Calculated change in volume per atom and distance to the site's neighbours of point defects in crystals that contain tin

This table lists 7 point defects in crystals that contain tin together with their change in volume per atom and distance to the site's neighbours, each computed with GFN1-xTB as implemented in tblite 0.8.0.

\begin{tabular}{lrrrr}
\hline
crystal & crystal structure & defect & change in volume (\%) & mean distance to neighbours (Å) \\
\hline
Si3Ge5Sn2 & C2 & 6.67\% C & -4.63 & 2.11 \\
Si2Sn & F222 & P-doped, +1.6\% biaxial strain in the (110) plane, cell of 30 atoms & -0.51 & 2.39 \\
SiGe2Sn & P3m1 & 5.56\% As, +2\% biaxial strain in the (0001) plane & -0.37 & 2.61 \\
Si5Sn3 & P3m1 & 20\% P & -1.78 & 2.45 \\
SiGeSn2 & P-4m2 & 25\% Sb & 2.12 & 2.81 \\
Ga4SnO8 & C2/m & Al-doped, cell of 26 atoms & -0.64 & 1.80 \\
Si2Ge3Sn & Cm & 25\% Al & 0.99 & 2.51 \\
\hline
\end{tabular}

On the whole, the data show a positive tendency, with a larger change in volume per atom mostly found alongside a larger distance to the site's neighbours. Comparing Si3Ge5Sn2 with 6.67% C with Al-doped Ga4SnO8 illustrates a departure from the trend. With a distance to the site's neighbours of 2.11 Å against 1.80 Å, Si3Ge5Sn2 with 6.67% C might be expected to follow the pattern, yet its change in volume per atom of -4.63 % is smaller than the -0.64 % found for Al-doped Ga4SnO8. The largest change in volume per atom in the table belongs to SiGeSn2 with 25% Sb (2.12 %), and the smallest to Si3Ge5Sn2 with 6.67% C (-4.63 %).